Calculations with MACE-MPA-0+D3(BJ) in MACE supply the density and lattice parameter a of the 11 crystals with the wurtzite structure shown below. It should be understood that the mean atomic mass follows from the formula and is not a calculated result.

```
crystal  density (g/cm³)  mean atomic mass (u)   a (Å)
MgTe               3.817                    76  4.5358
AgCl               4.449                    72  4.2280
BeTe               5.049                    68  3.9758
LiI                3.599                    67  4.4255
BeSe               4.221                    44  3.6542
BAs                5.176                    43  3.3658
AlP                2.378                    29  3.8428
BP                 3.035                    21  3.1621
SiC                3.200                    20  3.0852
BeO                3.014                    13  2.6920
BN                 3.571                    12  2.5292
```

Taken as a whole, the table shows a higher mean atomic mass for crystals whose lattice parameter a is larger. Compare LiI and AgCl: the lattice parameter a is larger for LiI (4.4255 Å against 4.2280 Å), whereas the mean atomic mass of LiI is lower (67 u against 72 u). This does not follow the tendency.